We calculated the band gaps of 10 crystals that contain gallium with revPBE, using Quantum ESPRESSO, and collected the results in the table below. The calculations were carried out on structures relaxed with PBEsol. The column for mean atomic mass followed from the composition alone and did not depend on the calculations.

```
crystal,structure,band gap (eV),mean atomic mass (u)
AlGa5Sb3As3,R3,0.000,80
GaInAsN,R3m,0.000,68
GaInN2,Cm,0.568,53
GaP,zinc blende,1.663,50
CsGaMo2O6,P4/mmm,0.000,49
GaGeN2,P6_3/mmc,0.000,43
Ga2O3,Cmcm,1.636,37
Ga2O3,R-3c,2.906,37
Ga2Si2O7,C2/c,4.153,28
Al5GaN6,P3m1,3.530,24
```

In general, a higher mean atomic mass went together with a smaller band gap, although not in every case. Against this tendency, the mean atomic mass of GaInN2 (53 u) exceeded that of GaGeN2 (43 u), while the band gap of GaInN2, at 0.568 eV, was larger than that of GaGeN2, at 0.000 eV. Calculations with revPBE generally give band gaps below the measured ones.